# Crystals that contain barium: computed band gaps

The band gaps of 8 crystals that contain barium, calculated at the revPBE level with SIESTA, are listed in the table. The crystal structures had been relaxed beforehand with r2SCAN. Mean atomic masses were obtained from the formulae rather than from the calculations.

| crystal | structure | band gap (eV) | mean atomic mass (u) |
|---|---|---|---|
| BaNaHfBiO6 | F-43m | 1.4 | 64 |
| BaNaSnBiO6 | F-43m | 0.0 | 58 |
| BaNaTiBiO6 | F-43m | 0.7 | 51 |
| BaHfAl2O6 | P4/mmm | 2.1 | 47 |
| BaSrTi2O6 | Pmma | 1.8 | 42 |
| BaSrTi2O6 | P4/mmm | 1.8 | 42 |
| BaTiGe | P4/nmm | 0.0 | 86 |
| BaNaZrBiO6 | F-43m | 1.4 | 56 |

As a general tendency, crystals whose band gap is larger have a lower mean atomic mass. An exception is provided by BaNaHfBiO6 and BaNaTiBiO6: BaNaHfBiO6 has the larger band gap (1.4 eV against 0.7 eV), yet its mean atomic mass is higher (64 u against 51 u).